Here you find calculated minimum direct gap and mean nearest-neighbour distance for 11 crystals of three elements. The method is PBEsol, and the program is VASP 6.6.1.

| crystal | structure | minimum direct gap (eV) | mean nearest-neighbour distance (Å) |
|---|---|---|---|
| CsMgI3 | P6_3/mmc | 3.164 | 3.13 |
| Pb4Te3S | C2/m | 0.568 | 3.08 |
| Sr4Se3S | R-3m | 2.597 | 3.06 |
| Cs3MgCl5 | I4/mcm | 4.510 | 2.83 |
| RbNaF2 | R-3m | 5.702 | 2.50 |
| TiSn3O8 | Pmmm | 0.939 | 2.14 |
| Y2Ga3N5 | I4/mmm | 0.395 | 2.03 |
| SiPbC2 | R3m | 0.810 | 1.97 |
| TaZn2N3 | Cmc2_1 | 2.268 | 1.96 |
| TlPF6 | R-3m | 6.277 | 1.81 |
| B6PN5 | Cm | 1.922 | 1.60 |

Plot minimum direct gap against mean nearest-neighbour distance for these crystals. The points show no clear pattern. The minimum direct gap is largest for TlPF6 (6.277 eV) and smallest for Y2Ga3N5 (0.395 eV).